Each row is one of 9 scandium vacancies, with its outward shift of the neighbours, maximum shift of a host atom and defect formation energy as calculated with SevenNet-l3i5 in SevenNet.

```json
[
  {"crystal": "Sc2AlGaO6", "crystal structure": "Cm", "defect": "Sc vacancy (6-fold site), cell of 29 atoms", "mean outward shift of neighbours (Å)": 0.2, "max. shift of a host atom (Å)": 0.308, "defect formation energy (eV)": 10.9},
  {"crystal": "Sc2O3", "crystal structure": "C2/m", "defect": "Sc vacancy (site 3 of 3), cell of 44 atoms", "mean outward shift of neighbours (Å)": 0.2, "max. shift of a host atom (Å)": 0.227, "defect formation energy (eV)": 11.6},
  {"crystal": "Sc6InN7", "crystal structure": "C2/m", "defect": "Sc vacancy (site 1 of 3), cell of 27 atoms", "mean outward shift of neighbours (Å)": 0.2, "max. shift of a host atom (Å)": 0.168, "defect formation energy (eV)": 7.6},
  {"crystal": "Sc5Si3", "crystal structure": "P6_3/mcm", "defect": "Sc vacancy (15-fold site), cell of 31 atoms", "mean outward shift of neighbours (Å)": 0.0, "max. shift of a host atom (Å)": 0.167, "defect formation energy (eV)": 1.6},
  {"crystal": "YSc2N3", "crystal structure": "C2/m", "defect": "Sc vacancy (site 1 of 3), cell of 23 atoms", "mean outward shift of neighbours (Å)": 0.1, "max. shift of a host atom (Å)": 0.147, "defect formation energy (eV)": 9.1},
  {"crystal": "ScInN2", "crystal structure": "P2/m", "defect": "Sc vacancy (site 2 of 2), cell of 23 atoms", "mean outward shift of neighbours (Å)": 0.1, "max. shift of a host atom (Å)": 0.140, "defect formation energy (eV)": 7.1},
  {"crystal": "Sc3Al2InN6", "crystal structure": "P3m1", "defect": "Sc vacancy (site 3 of 3), cell of 47 atoms", "mean outward shift of neighbours (Å)": 0.1, "max. shift of a host atom (Å)": 0.117, "defect formation energy (eV)": 7.6},
  {"crystal": "MgSc7", "crystal structure": "P-6m2", "defect": "Sc vacancy (site 3 of 3), cell of 23 atoms", "mean outward shift of neighbours (Å)": 0.0, "max. shift of a host atom (Å)": 0.056, "defect formation energy (eV)": 1.8},
  {"crystal": "ScAu3", "crystal structure": "P6_3/mmc", "defect": "Sc vacancy, cell of 23 atoms", "mean outward shift of neighbours (Å)": 0.0, "max. shift of a host atom (Å)": 0.044, "defect formation energy (eV)": 2.7}
]
```

If we look down the defect formation energy column, the Sc vacancy in Sc2O3 has the highest defect formation energy, 11.6 eV, while the Sc vacancy in Sc5Si3 has the lowest defect formation energy, 1.6 eV. As a rough rule in this table, a larger outward shift of the neighbours goes along with a higher defect formation energy, with some exceptions. One exception is the Sc vacancy in Sc6InN7 against the Sc vacancy in YSc2N3: the Sc vacancy in Sc6InN7 has the larger outward shift of the neighbours (0.2 Å against 0.1 Å), yet its defect formation energy is lower, 7.6 eV against 9.1 eV.

So all defects here are neutral, with energies for atoms exchanged with the pure elements.